This table contains 15 crystals that contain tellurium with their volume per atom and density, calculated with PBE in VASP 6.6.1. Mean atomic masses are obtained from the formulas and are independent of the calculations.

```
crystal,structure,mean atomic mass (u),volume per atom (Å³),density (g/cm³)
Mn5PbTe5Se,P3m1,99.91,33.12,5.010
Zn3CdTe2S2,P4/mmm,78.48,22.00,5.925
CdHgTeSe,R3m,129.89,33.33,6.471
Ga2GeTe2Se2,I-4m2,89.32,25.51,5.815
Zr2InMo2Te8,Imm2,116.15,29.03,6.644
ScAuTeS,R3m,100.40,27.82,5.992
RbSrLaTeO6,F-43m,53.56,16.03,5.549
In8Te6SeS,Cmm2,112.20,32.59,5.717
Hg4Te2SeS,R3m,146.07,32.78,7.399
Al4TeSe2S,Cm,53.19,25.15,3.511
TiCrTe2,P-3m1,88.77,22.39,6.584
MoTeS6,P4/mmm,51.99,29.92,2.885
ZnSn3Te3Se,R3m,110.41,39.53,4.638
ZnHgTeSe,R3m,118.14,30.05,6.529
Pb4TeSe2S,R3m,143.30,30.53,7.795
```

A higher mean atomic mass mostly goes with a higher density. The tendency does not hold for In8Te6SeS compared with TiCrTe2. Although In8Te6SeS has the higher mean atomic mass (112.20 u, against 88.77 u for TiCrTe2), its density of 5.717 g/cm³ is lower than the 6.584 g/cm³ of TiCrTe2. In8Te6SeS has heavier atoms than TiCrTe2 but is still less dense, because each atom occupies more space, 32.59 Å³ compared with 22.39 Å³. Mean density: 6.800 g/cm³ for the 3 crystals that contain mercury, 5.505 g/cm³ for the rest. RbSrLaTeO6 and Al4TeSe2S have nearly the same mean atomic mass (53.56 u and 53.19 u) but clearly different density (5.549 g/cm³ and 3.511 g/cm³).